### Mean nearest-neighbour distance, density, elastic constant C11 and shear modulus of crystals that contain selenium

The table lists the mean nearest-neighbour distance, density, elastic constant C11 and shear modulus of 15 crystals that contain selenium. All values were calculated with rev-vdW-DF2 in Quantum ESPRESSO.

| crystal | mean nearest-neighbour distance (Å) | density (g/cm³) | C11 (GPa) | shear modulus (GPa) |
|---|---|---|---|---|
| HgGeSe (P3m1) | 2.7799 | 7.55 | 38.71 | 6.6 |
| SiSe2 (I-42d) | 2.3103 | 4.00 | 47.85 | 16.4 |
| PbSe (P6_3mc) | 2.8264 | 7.40 | 49.74 | 11.6 |
| In2TeSe (R3m) | 2.7674 | 5.49 | 54.69 | 12.7 |
| In2SeS (R3m) | 2.6035 | 5.01 | 68.14 | 15.0 |
| Ga2TeSe (R3m) | 2.5205 | 5.17 | 77.31 | 16.0 |
| Al2TeSe (R3m) | 2.5651 | 3.83 | 78.74 | 15.8 |
| As2Te2Se (R-3m) | 2.8327 | 6.03 | 99.36 | 24.8 |
| SnSeS (P3m1) | 2.6564 | 5.14 | 109.06 | 19.8 |
| AlSiSe (R-3m) | 2.4214 | 3.13 | 110.46 | 22.0 |
| HfSeS (P3m1) | 2.5861 | 6.82 | 131.67 | 25.7 |
| MoTeSe (P-6m2) | 2.6417 | 7.29 | 150.12 | 32.2 |
| WMoTe2Se2 (P-6m2) | 2.6456 | 8.34 | 158.90 | 34.7 |
| MoSeS (P3m1) | 2.4673 | 6.04 | 178.75 | 32.6 |
| WSe2 (R3m) | 2.5437 | 9.16 | 191.19 | 35.0 |

WSe2 has the highest shear modulus in the table, at 35.0 GPa. HgGeSe has the lowest, at 6.6 GPa. Crystals with a higher shear modulus mostly have a higher elastic constant C11 as well. The tendency has exceptions. Compare SiSe2 with In2SeS. The shear modulus of SiSe2 is higher, at 16.4 GPa versus 15.0 GPa. Its elastic constant C11, at 47.85 GPa versus 68.14 GPa, is lower all the same. Along Al2TeSe 15.8 GPa, Ga2TeSe 16.0 GPa, In2TeSe 12.7 GPa, only one element changes, each time to the next one down its group. The shear modulus goes up at some steps and down at others. The mean shear modulus is 33.2 GPa for the 3 crystals that contain molybdenum. It is 18.4 GPa for the remaining ones.